### Computed mean nearest-neighbour distance and effective electron mass of selected crystals that contain cadmium

The data set contains 10 crystals that contain cadmium. For each, the mean nearest-neighbour distance and effective electron mass were calculated with PBEsol, using Quantum ESPRESSO 7.5.

```
crystal,mean nearest-neighbour distance (Å),electron mass (mₑ)
Mg2Cd2TeSeS2 (Amm2),2.5346,0.16
MnCdS2 (Cm),2.4170,0.09
VCd2BO6 (R3),1.6791,1.06
Mg2ZnCd5O8 (Cm),2.0383,0.12
ZnCd3Te4 (Pm),2.7253,0.06
Zn6CdHgS8 (P3m1),2.3483,0.16
Cd3SeS2 (I-4m2),2.5493,0.08
ZnCd4HgTe6 (Pm),2.7546,0.04
Mg3Zn2CdS6 (P3m1),2.3884,0.19
MgZnCdS3 (C222_1),2.4010,0.19
```

- Crystals with a larger mean nearest-neighbour distance tend to have a smaller effective electron mass, although the relation is not strict.
- One case that departs from this is MgZnCdS3, whose mean nearest-neighbour distance of 2.4010 Å exceeds the 2.0383 Å of Mg2ZnCd5O8, while its effective electron mass of 0.19 mₑ is larger than the 0.12 mₑ of Mg2ZnCd5O8.
- Within the table, the mean nearest-neighbour distance is largest for ZnCd4HgTe6, at 2.7546 Å, and smallest for VCd2BO6, at 1.6791 Å.